**Computed minimum direct gap and volume per atom for a set of crystals that contain tin**

Calculations with optB88-vdW in SIESTA provided the minimum direct gap and volume per atom of 9 crystals that contain tin, which are presented in the following table. The column for mean atomic mass is derived from the chemical formulae rather than from the calculations.

| crystal | minimum direct gap (eV) | mean atomic mass (u) | volume per atom (Å³) |
|---|---|---|---|
| Mg2SnO4 (spinel) | 1.77 | 33.0 | 11.80 |
| Sr2HfSnO6 (P4/mmm) | 2.47 | 56.8 | 14.06 |
| SnS2 (Fd-3m) | 1.00 | 60.9 | 24.58 |
| GeSnS2 (Cmc2_1) | 1.04 | 63.9 | 24.29 |
| PtSnS4 (P2/m) | 0.92 | 73.7 | 20.98 |
| SnPbO3 (cubic perovskite) | 1.43 | 74.8 | 14.25 |
| Pt2SnS6 (P-31m) | 1.04 | 77.9 | 21.54 |
| Ge7SnSe8 (Cm) | 1.03 | 78.7 | 26.18 |
| Tl2SnAs2S6 (P-3) | 0.95 | 79.1 | 26.76 |

On the whole, a larger volume per atom is accompanied by a smaller minimum direct gap. Ge7SnSe8 and PtSnS4 go against this tendency. Ge7SnSe8 has the larger volume per atom of the two (26.18 Å³ against 20.98 Å³). Yet its minimum direct gap is larger: 1.03 eV against 0.92 eV. A comparison of Sr2HfSnO6 and SnPbO3 shows that a nearly equal volume per atom (14.06 Å³, 14.25 Å³) can go with a clearly different minimum direct gap (2.47 eV, 1.43 eV).